The maximum gap near the Fermi level and maximum atomic spin moment of point defects in crystals that contain sulfur

For 11 point defects in crystals that contain sulfur we tabulate the maximum gap near the Fermi level and maximum atomic spin moment. These are computed results, obtained with rVV10 using the unnamed plane-wave code.

```
crystal    crystal structure                                        defect  max. gap near the Fermi level (eV)  max. spin moment of an atom (μB)
GeSb4Te6S              P-3m1                    Ti-doped, cell of 48 atoms                               0.281                              0.85
NiPS3                   C2/m     S vacancy (site 2 of 2), cell of 29 atoms                               0.293                              1.16
WMoTe3S                 P3m1                    Bi-doped, cell of 24 atoms                               0.311                              0.10
SnS2               CdI2 type                    Li-doped, cell of 27 atoms                               0.425                              0.11
CrPS4                   C2/m            P-on-Cr antisite, cell of 36 atoms                               0.502                              2.60
ZrS3                  P2_1/m  25% V, +2% biaxial strain in the (001) plane                               0.645                              1.06
GeS2                P4_2/nmc                    In-doped, cell of 54 atoms                               0.689                              0.05
S                     P3_221                    Li-doped, cell of 27 atoms                               0.945                              0.17
SnPS3                     Pc                                        25% Al                               0.974                              0.25
Sb2S3                   Pnma                    As-doped, cell of 40 atoms                               1.156                              0.41
SiS2                  P2_1/c                                        25% In                               2.298                              0.20
```

We find no clear pattern linking the maximum atomic spin moment to the maximum gap near the Fermi level in this set. The largest maximum gap near the Fermi level in the table belongs to SiS2 with 25% In, at 2.298 eV, and the smallest to Ti-doped GeSb4Te6S, at 0.281 eV.